The table lists minimum direct gap and volume per atom for 15 crystals of three elements, calculated with LDA in GPAW.

<table>
<tr><th>crystal</th><th>structure</th><th>minimum direct gap (eV)</th><th>volume per atom (Å³)</th></tr>
<tr><td>Ga3Sb2P</td><td>I-4m2</td><td>0.2</td><td>24.9</td></tr>
<tr><td>YGaSe3</td><td>P3m1</td><td>0.3</td><td>25.1</td></tr>
<tr><td>TiCoBi</td><td>half-Heusler</td><td>1.7</td><td>17.0</td></tr>
<tr><td>Ga2HgSe4</td><td>I-4</td><td>0.9</td><td>24.5</td></tr>
<tr><td>NaNbN2</td><td>R-3m</td><td>1.4</td><td>11.4</td></tr>
<tr><td>Sn3SeS5</td><td>P3m1</td><td>1.2</td><td>22.1</td></tr>
<tr><td>Ca2AsBr</td><td>R-3m</td><td>1.4</td><td>26.1</td></tr>
<tr><td>GaInO3</td><td>P6_3/mmc</td><td>1.8</td><td>11.4</td></tr>
<tr><td>Na2SO4</td><td>Fddd</td><td>5.3</td><td>11.9</td></tr>
<tr><td>Bi2TeSe2</td><td>R-3m</td><td>0.4</td><td>28.8</td></tr>
<tr><td>CdSe3C</td><td>R-3c</td><td>0.6</td><td>21.8</td></tr>
<tr><td>NaInF4</td><td>R-3m</td><td>4.5</td><td>12.0</td></tr>
<tr><td>LiSbO2</td><td>P4mm</td><td>1.7</td><td>13.8</td></tr>
<tr><td>WTeSe</td><td>P-6m2</td><td>0.8</td><td>21.6</td></tr>
<tr><td>Cd2SeS</td><td>R3m</td><td>0.5</td><td>25.3</td></tr>
</table>

Crystals with a larger minimum direct gap mostly have a smaller volume per atom, with some exceptions. Ca2AsBr and CdSe3C go against this: Ca2AsBr has the larger minimum direct gap (1.4 eV against 0.6 eV) but the larger volume per atom (26.1 Å³ against 21.8 Å³). Mean volume per atom: 11.8 Å³ for the 3 crystals that contain sodium, 21.9 Å³ for the others.